The density and mean nearest-neighbour distance given here for 11 crystals of space group R-3m that contain ruthenium were calculated, with SevenNet-0 as the method and SevenNet as the code. No calculation was needed for the mean atomic mass, which is given by the formula.

<table>
<tr><th>crystal</th><th>density (g/cm³)</th><th>mean atomic mass (u)</th><th>mean nearest-neighbour distance (Å)</th></tr>
<tr><td>IrRu</td><td>17.07</td><td>146.64</td><td>2.7178</td></tr>
<tr><td>RhRu</td><td>12.06</td><td>101.99</td><td>2.6865</td></tr>
<tr><td>Ru3Mo2</td><td>11.12</td><td>99.02</td><td>2.7058</td></tr>
<tr><td>CoRu</td><td>10.69</td><td>80.00</td><td>2.5478</td></tr>
<tr><td>Fe2NiRu</td><td>9.59</td><td>67.86</td><td>2.5322</td></tr>
<tr><td>Al2Ru5</td><td>9.59</td><td>79.90</td><td>2.5786</td></tr>
<tr><td>Al4AgPtRu2</td><td>8.90</td><td>76.63</td><td>2.5951</td></tr>
<tr><td>Al4Ni2IrRu</td><td>8.32</td><td>64.83</td><td>2.5395</td></tr>
<tr><td>Al4CoNiRu2</td><td>6.97</td><td>53.46</td><td>2.5229</td></tr>
<tr><td>V2CoRuSi2</td><td>6.04</td><td>53.01</td><td>2.3787</td></tr>
<tr><td>NiRuSi4</td><td>5.26</td><td>45.35</td><td>2.3717</td></tr>
</table>

Of all entries, IrRu has the largest mean nearest-neighbour distance (2.7178 Å), while NiRuSi4 has the smallest (2.3717 Å). As a rule, the mean atomic mass tends to be higher where the mean nearest-neighbour distance is larger. Against the tendency, the mean atomic mass of Al4AgPtRu2 is lower than that of CoRu (76.63 u against 80.00 u), even though Al4AgPtRu2 has the larger mean nearest-neighbour distance (2.5951 Å against 2.5478 Å). The series CoRu 2.5478 Å, RhRu 2.6865 Å, IrRu 2.7178 Å replaces one element by the next heavier member of its group, and the mean nearest-neighbour distance grows each time.

The calculations do not establish that all of these crystals can be made, and a few of them exist only on paper.